# Volume per atom and minimum direct gap for a set of crystals of three elements

We calculated the volume per atom and minimum direct gap of 13 crystals of three elements. The method was rev-vdW-DF2, and the program was CP2K. The results fill the table below. The mean atomic mass is bookkeeping. It follows from the formula of each crystal.

\begin{tabular}{lrrr}
\hline
crystal & volume per atom (Å³) & mean atomic mass (u) & minimum direct gap (eV) \\
\hline
Rb4HgP2 (R-3m) & 40.0 & 86 & 0.78 \\
NaInBr4 (R-3m) & 29.7 & 76 & 1.19 \\
Sn2SeS (Pmn2\_1) & 27.3 & 87 & 0.93 \\
Rb2Pd3Se4 (Fddd) & 27.1 & 90 & 0.87 \\
Ga3AlAs4 (I-42m) & 23.7 & 67 & 0.43 \\
HfPtSe4 (P2/m) & 23.7 & 115 & 0.51 \\
WTeS (P-3m1) & 22.0 & 114 & 1.52 \\
FeAsS (P2\_1/c) & 14.5 & 54 & 0.88 \\
HfPbO3 (cubic perovskite) & 14.1 & 87 & 2.46 \\
Sc3GaN4 (Pm) & 12.9 & 33 & 1.28 \\
TiGeO4 (P2\_1/c) & 10.2 & 31 & 1.41 \\
Si2GeN4 (R3m) & 9.0 & 26 & 2.55 \\
AlBN2 (R3m) & 8.3 & 16 & 4.06 \\
\hline
\end{tabular}

The volume per atom ranges from 8.3 Å³ for AlBN2 up to 40.0 Å³ for Rb4HgP2. Crystals with a larger minimum direct gap mostly have a smaller volume per atom. The rule is not strict, though. NaInBr4 and Ga3AlAs4 go against the trend. The minimum direct gap is 1.19 eV for NaInBr4 and 0.43 eV for Ga3AlAs4. But the volume per atom is 29.7 Å³ for NaInBr4 and 23.7 Å³ for Ga3AlAs4, so it is larger for NaInBr4. 3 crystals in the table contain nitrogen. Their mean volume per atom is 10.1 Å³. For the rest, it is 23.2 Å³.